The table lists net spin moment per atom and density of states near the Fermi level for 12 films with (110) faces. All values were calculated with PBEsol in the unnamed plane-wave code.

```
crystal        crystal structure                    film  net moment per atom (μB)  DOS within 0.2 eV of the Fermi level (states/eV per atom)
NiCuO4(110)                 Imma                   6.0 Å                      0.17                                                        0.5
TiAu(110)                   Pmma                   3.6 Å                      0.68                                                        1.1
MnRhSb(110)         half-Heusler                   8.5 Å                      1.26                                                        0.8
MnAlCo2(110)             Heusler                   6.0 Å                      1.10                                                        1.0
Fe2CoNi2(110)             I4/mmm                   3.5 Å                      1.77                                                        1.3
NbVO4(110)                I4_1md                   7.0 Å                      0.22                                                        0.5
TaAlCo2(110)             Heusler                   4.2 Å                      0.00                                                        1.1
MnAl2Co(110)              P4/mmm                   5.9 Å                      0.80                                                        0.9
Fe5Co4Ni(110)             P4/mmm                   7.9 Å                      2.14                                                        0.7
Ti3CuAu2(110)                  –  7 Å, Cu at the surface                      0.44                                                        1.1
La2Co3(110)                 Cmce                   4.3 Å                      0.50                                                        0.9
AlFe2Rh(110)                   –  8 Å, Rh at the surface                      1.42                                                        1.1
```

No clear link between density of states near the Fermi level and net spin moment per atom appears in these data. The mean net spin moment per atom is 1.78 μB for the 3 crystals that contain iron and 0.57 μB for the rest.